This table gives the mean nearest-neighbour distance and electron affinity of 9 single layers as calculated with r2SCAN+D3(BJ) in GPAW 26.7.0.

| crystal | mean nearest-neighbour distance (Å) | electron affinity (eV) |
|---|---|---|
| ZnI2 | 2.625 | 3.0 |
| GeS2 | 2.236 | 4.0 |
| BiSbTe3 | 3.050 | 4.2 |
| BeCl2 | 2.257 | 1.5 |
| PbF4 | 2.031 | 7.4 |
| HgI2 | 2.838 | 4.2 |
| WMoSe4 | 2.526 | 3.9 |
| WS2 | 2.406 | 4.0 |
| CaZnCl4 | 2.517 | 3.4 |

No crystal here exceeds BiSbTe3 in mean nearest-neighbour distance, which reaches 3.050 Å, and none falls below PbF4, which comes to 2.031 Å. Sorting by mean nearest-neighbour distance does not put the electron affinity values into any recognisable order.